## Summary of lattice parameter a, minimum direct gap and density in crystals with the cubic perovskite structure

Below are lattice parameter a, minimum direct gap and density of 8 crystals with the cubic perovskite structure, all computed with PBE using CP2K.

```
crystal,a (Å),minimum direct gap (eV),density (g/cm³)
CsCaCl3,5.4802,5.5,2.8
KNbO3,4.0304,2.1,4.6
CaTiO3,3.8868,2.3,3.8
CsGeBr3,5.6210,0.8,4.2
SrHfS3,4.9686,1.3,4.9
NaMgF3,3.9856,6.2,2.7
KSnF3,4.7485,1.9,3.3
HfPbS3,4.9557,1.0,6.6
```

With 6.6 g/cm³, HfPbS3 tops the table in density. At the bottom is NaMgF3, with 2.7 g/cm³. Broadly, a crystal with a higher density has a smaller minimum direct gap. An exception: SrHfS3 has the higher density (4.9 g/cm³ against 4.2 g/cm³ for CsGeBr3) but a larger minimum direct gap (1.3 eV against 0.8 eV).